Computed volume per atom, formation energy and maximum atomic spin moment for a set of crystals of space group P4mm that contain palladium

Each row gives the calculated volume per atom, formation energy and maximum atomic spin moment for one of 10 crystals of space group P4mm that contain palladium. The calculations used PBE, run in VASP.

| crystal | volume per atom (Å³) | formation energy (eV/atom) | max. spin moment of an atom (μB) |
|---|---|---|---|
| Fe2Cu19Pd7 | 12.9 | −0.08 | 2.9 |
| MnFe3Pd2Pt2 | 14.2 | −0.16 | 3.7 |
| TiPdPt2 | 15.5 | −0.48 | 0.3 |
| Fe7Co3NiPd3 | 12.5 | −0.03 | 3.0 |
| MnFeCo3Pd3 | 13.2 | −0.04 | 3.7 |
| MnNi2Pd | 12.9 | −0.01 | 3.7 |
| Mn7Cu17Pd4 | 13.2 | 0.02 | 3.8 |
| FeCo2Pd | 12.4 | 0.02 | 2.8 |
| Ni2PdPt | 13.3 | −0.02 | 0.8 |
| Mn5Pd15B | 14.9 | −0.23 | 4.1 |

At the two ends of the range in volume per atom stand TiPdPt2, with 15.5 Å³, and FeCo2Pd, with 12.4 Å³. A larger volume per atom generally goes with a lower formation energy. Mn7Cu17Pd4 and Fe7Co3NiPd3 depart from this. Mn7Cu17Pd4 has the larger volume per atom (13.2 Å³ against 12.5 Å³), yet its formation energy is higher (0.02 eV/atom against −0.03 eV/atom). Dividing the table by whether the crystals contain platinum gives 3 crystals with a mean volume per atom of 14.3 Å³ and a remainder with a mean of 13.1 Å³.